**Point defects in crystals that contain caesium: substitution energy and distance to the site's neighbours**

Given: the substitution energy and distance to the site's neighbours of 6 point defects in crystals that contain caesium, as calculated with PBEsol in VASP 6.6.1.

| crystal | crystal structure | defect | substitution energy (eV) | mean distance to neighbours (Å) |
|---|---|---|---|---|
| Cs2Mg2I3Br3 | P-6m2 | Al-doped, cell of 30 atoms | 2.529 | 2.795 |
| Cs2SnI6 | Fm-3m | Bi-doped, cell of 36 atoms | 0.335 | 3.051 |
| CsRbSCl6 | F-43m | V-doped, cell of 36 atoms | -4.626 | 2.304 |
| CsRbSnI6 | F-43m | Ga-doped, cell of 36 atoms | 0.689 | 2.775 |
| Cs2LiYCl6 | Fm-3m | Rb-doped, cell of 40 atoms | 0.219 | 3.635 |
| Cs2AgSbCl6 | Fm-3m | S-doped, cell of 30 atoms | 1.788 | 2.423 |

The highest substitution energy belongs to Al-doped Cs2Mg2I3Br3, at 2.529 eV, and the lowest substitution energy to V-doped CsRbSCl6, at -4.626 eV. No clear link between distance to the site's neighbours and substitution energy appears in these data.